I calculated the densities of states near the Fermi level of 10 crystals of three elements with LDA, using Quantum ESPRESSO 7.5, and put the results in the table below. I took the crystal structures from an earlier relaxation with rev-vdW-DF2 and did not relax them again. The mean atomic mass isn't a calculated result. It follows directly from the formula.

```
crystal	structure	mean atomic mass (u)	DOS within 0.2 eV of the Fermi level (states/eV per atom)
LiFeH4	Cmmm	11.14	0.416
Si2SnC	R3m	46.72	0.293
Mn2AsP2	P6_3/mmc	49.35	0.726
Ga2Pb2S5	P-3m1	79.35	0.085
Ag4NCl	P-6m2	80.16	0.237
PbSnS3	R3m	84.42	0.164
MnPTe3	C2/m	93.74	0.466
Ga2Ge2Te5	P-3m1	102.52	0.396
GeSnTe2	Pmc2_1	111.63	0.028
TaPtSe4	P2/m	115.32	0.545
```

For these entries the mean atomic mass and the density of states near the Fermi level look unrelated, at least without a clear trend one way or the other. The 3 crystals that contain tin have a mean density of states near the Fermi level of 0.162 states/eV per atom, the others one of 0.410 states/eV per atom. I get the highest density of states near the Fermi level for Mn2AsP2, 0.726 states/eV per atom, and the lowest density of states near the Fermi level for GeSnTe2, 0.028 states/eV per atom.